Calculations with revTPSS, carried out in VASP, gave the band gaps of 14 crystals of two elements shown in the table. All crystal structures had been relaxed with r2SCAN+rVV10 before these calculations. The mean atomic mass column was determined from the composition alone and did not depend on the calculations.

```
crystal  structure  band gap (eV)  mean atomic mass (u)
WS2           Pa-3            0.0                  82.7
SnO         P4/nmm            0.0                  67.4
WS2      CdI2 type            0.0                  82.7
SnC       P6_3/mmc            0.2                  65.4
GeC       P6_3/mmc            0.6                  42.3
WTe2      P6_3/mmc            0.9                 146.3
WS2       P6_3/mmc            1.1                  82.7
WS2            R3m            1.1                  82.7
SiC       P6_3/mmc            1.1                  20.0
SnO           Cmce            1.2                  67.4
CrF6           R-3            1.8                  23.7
PbO           Pbcm            2.0                 111.6
BaO         P4/nmm            3.5                  76.7
SrO         P4/nmm            3.5                  51.8
```

The band gap fell steadily down the group, as shown by the series SiC 1.1 eV, GeC 0.6 eV, SnC 0.2 eV. A comparison of the band gap with the mean atomic mass revealed no systematic connection for these crystals. Averaged over the 5 crystals that contain oxygen, the band gap was 2.0 eV, whereas the average over the rest was 0.8 eV.